### Net spin moment per atom and density of states near the Fermi level of crystals of three elements

The table below lists the net spin moment per atom and density of states near the Fermi level of 9 crystals of three elements, all calculated with LDA in VASP. All calculations start from structures that were relaxed with PBEsol in a previous step.

```
crystal	structure	net moment per atom (μB)	DOS within 0.2 eV of the Fermi level (states/eV per atom)
V3InN4	Pm-3m	0.0	0.945
LaTiPb4	P6/mmm	0.3	0.969
ThMnSe3	Cmcm	0.9	0.305
ThCo2As2	P4/nmm	0.1	0.474
MnGaNi2	I4/mmm	1.0	0.630
Fe2NiPd	Pmm2	1.5	0.916
La2FeO4	I4/mmm	0.4	0.332
Co4NiGe	P-6m2	0.8	1.394
CrSnF6	R-3	0.4	0.328
```

Of all the crystals here, Fe2NiPd has the largest net spin moment per atom (1.5 μB), while V3InN4 has the smallest (0.0 μB). If you compare the density of states near the Fermi level with the net spin moment per atom, you will not find a consistent pattern in this table.